Computed minimum direct gaps for crystals that contain lead

For 9 crystals that contain lead, we calculated the minimum direct gaps with mBJ, using VASP. The results are collected in the table below. The crystal structures had been relaxed with PBE before these calculations. The column for the mean atomic mass is derived from the formula rather than from the calculations.

```
crystal              minimum direct gap (eV)  mean atomic mass (u)
Pb2TeS (P4/mmm)                        0.684                   144
PbSe (rock salt)                       1.020                   143
Fe2SnPbO6 (R3)                         1.661                    53
NbGaPb2O6 (P4/mmm)                     1.799                    67
SnPbO3 (Amm2)                          2.880                    75
ZrTi2Pb3O9 (P-3m1)                     2.914                    64
ZrSnPb2O6 (P4/mmm)                     3.295                    72
Ba2Hf3PbO9 (P4/mmm)                    4.511                    77
PbF2 (fluorite)                        5.964                    82
```

The data give no clear sign that the minimum direct gap depends on the mean atomic mass. The minimum direct gap ranges from 0.684 eV for Pb2TeS to 5.964 eV for PbF2.